This file covers 11 point defects in crystals that contain platinum. Their change in volume per atom and distance to the site's neighbours are results of calculations with PBEsol in the unnamed plane-wave code, not measured values.

```
crystal,crystal structure,defect,change in volume (%),mean distance to neighbours (Å)
PtSi,Pnma,12.5% Sn,3.92,2.74
PdPtSiGe,P2_1/m,"Sb-doped, cell of 32 atoms",1.80,2.76
PtN2,Pa-3,"Sb-doped, cell of 48 atoms",1.74,2.15
In2Pt,antifluorite,"Al-doped, cell of 24 atoms",1.44,2.84
ZnAgPt2,Pmmm,"In-doped, +1% biaxial strain in the (100) plane, cell of 32 atoms",0.51,2.82
Al2Pt,antifluorite,25% Zn,0.17,2.58
NiPt3SiGe3,Pm,16.7% Pd,-0.29,2.70
Cs2PtIBr3,Amm2,"Se-doped, cell of 28 atoms",-0.41,2.34
Pt3Te4,R-3m,"Se-doped, cell of 28 atoms",-0.81,2.57
Pt2Si,P-62m,5.56% Ni,-0.94,2.71
ThPtSn,half-Heusler,"Zr-doped, cell of 24 atoms",-2.05,2.78
```

Within the table, the change in volume per atom is largest for PtSi with 12.5% Sn, at 3.92 %, and smallest for Zr-doped ThPtSn, at -2.05 %. The distance to the site's neighbours does not follow the change in volume per atom in any evident way within this set.